VASP 6.6.1 calculations with HSEsol gave the ionisation energy and minimum direct gap of the 12 films with (11-20) faces that contain selenium set out in the table. The geometries used here come from an earlier relaxation with PBEsol.

```
crystal	crystal structure	film	ionisation energy (eV)	minimum direct gap (eV)
Y6Sc3Al3Se4O14(11-20)	–	8 Å, Se at the surface	7.4	3.770
Zn2SeS(11-20)	R3m	3.9 Å	6.6	3.695
Zn3SeS2(11-20)	P3m1	7.7 Å	6.6	3.383
ZnHgSeS(11-20)	P3m1	4.0 Å	6.6	3.059
Zn2TeSe(11-20)	P3m1	6.2 Å	6.2	3.033
ScTlSe2(11-20)	R-3m	7.8 Å	5.2	2.314
Cd3TeSe2(11-20)	P3m1	8.8 Å	6.1	2.116
MgHgTeSe(11-20)	P3m1	8.9 Å	6.3	2.028
SnPbSeS(11-20)	R3m	4.2 Å	5.1	2.022
CdHgTeSe(11-20)	R3m	8.9 Å	5.8	1.682
Hg2TeSe(11-20)	R3m	6.7 Å	5.6	1.327
Sn2TeSe(11-20)	R-3m	8.7 Å	4.8	0.983
```

For minimum direct gap, the extremes are Y6Sc3Al3Se4O14(11-20) at 3.770 eV and Sn2TeSe(11-20) at 0.983 eV, the former being the largest and the latter the smallest in the set. On the whole, crystals with a larger minimum direct gap also have a higher ionisation energy. The tendency is not without exceptions.

ScTlSe2(11-20) goes against this: its minimum direct gap is larger than that of MgHgTeSe(11-20) (2.314 eV against 2.028 eV), yet its ionisation energy is lower (5.2 eV against 6.3 eV). Mean minimum direct gap: 3.292 eV for the 4 crystals that contain zinc, 2.030 eV for all the others.